**Calculated c/a ratio and shortest interatomic distance of crystals of two elements**

Listed here are the c/a ratio and shortest interatomic distance of 11 crystals of two elements, as obtained from LDA calculations run in the unnamed plane-wave code.

| crystal | c/a | shortest distance (Å) |
|---|---|---|
| Ga2O3 (corundum) | 2.69 | 1.91 |
| SiC (wurtzite) | 1.64 | 1.87 |
| WC (P-6m2) | 0.97 | 2.18 |
| Al2O3 (corundum) | 2.73 | 1.84 |
| MoSi2 (I4/mmm) | 2.45 | 2.56 |
| ZnO (wurtzite) | 1.62 | 1.94 |
| TiB2 (P6/mmm) | 1.05 | 1.73 |
| WSi2 (I4/mmm) | 2.44 | 2.57 |
| TiAl (P4/mmm) | 1.44 | 2.77 |
| SnO2 (rutile) | 0.68 | 2.04 |
| MgTe (wurtzite) | 1.63 | 2.76 |

The c/a ratio does not follow the shortest interatomic distance in any clear way here.